**The band gaps of crystals that contain arsenic**

We calculated the band gaps for 14 crystals that contain arsenic with PBE+D3(BJ) in PySCF 2.15.1. The results are given in the table. The calculations started from structures that had been relaxed with PBE. Unlike the other columns, the mean atomic mass was not calculated but taken from the chemical formula.

| crystal | structure | band gap (eV) | mean atomic mass (u) |
|---|---|---|---|
| In2SbAs | Pmn2_1 | 0.000 | 106.6 |
| InAs | zinc blende | 0.000 | 94.9 |
| AlIn3As4 | Pmm2 | 0.000 | 83.9 |
| AgHgAsS3 | Cc | 1.204 | 79.9 |
| Al3SbAs2 | Imm2 | 1.171 | 58.8 |
| Al5SbAs3P | Imm2 | 1.140 | 51.2 |
| AlAs | wurtzite | 1.728 | 51.0 |
| Cu3AsS4 | Pmn2_1 | 0.000 | 49.2 |
| Al6SbAs3P2 | Cm | 1.317 | 47.5 |
| Al6As5P | Cm | 1.634 | 47.3 |
| Al5As4P | R3m | 1.518 | 46.6 |
| Al2GaAsP2 | P3m1 | 1.296 | 43.4 |
| BAs | zinc blende | 1.258 | 42.9 |
| Al2AsP | P-4m2 | 1.404 | 40.0 |

The table showed a tendency for the mean atomic mass to be lower in crystals whose band gap was larger. This did not hold for AlAs and BAs. Although the band gap was larger for AlAs (1.728 eV) than for BAs (1.258 eV), the mean atomic mass of AlAs (51.0 u) was higher than that of BAs (42.9 u).